**Computed transverse speed of sound, elastic constant C33 and shear modulus for crystals of four elements**

Here you'll find 18 crystals of four elements. For each, the transverse speed of sound, elastic constant C33 and shear modulus were calculated with PET-OMat-S in UPET 0.3.1.

| crystal | structure | transverse speed of sound (km/s) | C33 (GPa) | shear modulus (GPa) |
|---|---|---|---|---|
| ZrNb5CN5 | P3m1 | 4.43 | 563.31 | 155.0 |
| Hf3W3CN5 | P3m1 | 2.85 | 430.81 | 118.8 |
| ZrHf6C4N3 | R3m | 3.65 | 428.36 | 161.9 |
| Sc4AlIn2N7 | R3m | 4.52 | 377.73 | 112.5 |
| Sc2Ga2InN5 | R-3m | 4.00 | 374.77 | 98.9 |
| HfNb2CN2 | P-3m1 | 3.58 | 356.88 | 124.9 |
| Ni3PtSiGe | P3m1 | 2.14 | 237.77 | 48.6 |
| Al3GaInP5 | R3m | 3.70 | 155.60 | 43.6 |
| BeAl2SiP4 | I-42m | 4.90 | 145.67 | 56.7 |
| Al4CdAs4Se | R3m | 2.89 | 126.79 | 33.7 |
| Zr2TaWN2 | P4mm | 2.27 | 108.07 | 55.8 |
| MgCu4SeS4 | R3m | 1.78 | 105.75 | 13.3 |
| Ga2InAs2P | I-4m2 | 2.62 | 91.62 | 33.7 |
| MgCd5SeS5 | P31m | 1.99 | 83.99 | 17.3 |
| Zn2CdSeS2 | I-4m2 | 2.37 | 81.45 | 25.8 |
| Al2AgAsSe2 | I-4m2 | 2.31 | 79.81 | 23.5 |
| ZnAg2SiSe4 | I-4 | 1.83 | 60.46 | 17.4 |
| NaFeSb2O6 | R3 | 2.66 | 29.60 | 35.2 |

At 161.9 GPa, the shear modulus of ZrHf6C4N3 is the highest shear modulus here. The lowest shear modulus is that of MgCu4SeS4, at 13.3 GPa. On the whole, a higher shear modulus goes along with a higher elastic constant C33 in this table. NaFeSb2O6 doesn't follow this tendency: its shear modulus is higher than that of MgCu4SeS4 (35.2 GPa against 13.3 GPa), yet its elastic constant C33 is lower (29.60 GPa against 105.75 GPa). The 4 crystals that contain carbon have a mean shear modulus of 140.2 GPa, the others one of 44.0 GPa.